For 11 films with (100) faces that contain nitrogen, the ionisation energy, electron affinity and minimum direct gap listed here were obtained from calculations with PBEsol, carried out in GPAW 26.7.0. The crystal structures had previously been relaxed with PBE, and these calculations were made on the relaxed structures.

```
crystal	crystal structure	film	ionisation energy (eV)	electron affinity (eV)	minimum direct gap (eV)
ScAlInN3(100)	–	10 Å, Sc at the surface	3.51	2.08	1.4
Y2Si3N4O3(100)	P-42_1m	11.5 Å	4.61	2.96	1.7
AlInSbN3(100)	–	10 Å, Sb at the surface	5.03	3.20	1.8
LiNO2(100)	Imm2	9.9 Å	6.15	3.57	2.7
GaAlN2(100)	Pmn2_1	9.5 Å	5.93	3.59	2.3
SrSnN2(100)	P4/nmm	8.0 Å	3.76	3.60	0.2
AlIn2N3(100)	–	10 Å, In at the surface	5.26	4.49	0.8
ZnGeN2(100)	Pna2_1	8.3 Å	5.60	4.49	1.2
AlGaInN3(100)	–	10 Å, Ga at the surface	5.61	4.58	1.0
GaIn2N3(100)	Cmc2_1	10.4 Å	5.27	4.77	0.5
GaInN2(100)	Pmn2_1	8.5 Å	5.52	4.79	0.7
```

Crystals with a larger minimum direct gap tend, on the whole, to have a smaller electron affinity. An exception is found in LiNO2(100) and ScAlInN3(100). The minimum direct gap of LiNO2(100) is larger (2.7 eV against 1.4 eV), but its electron affinity, at 3.57 eV, is larger than that of ScAlInN3(100), at 2.08 eV. Of the crystals listed, 4 contain gallium. Their mean electron affinity is 4.43 eV, compared with 3.48 eV for the others.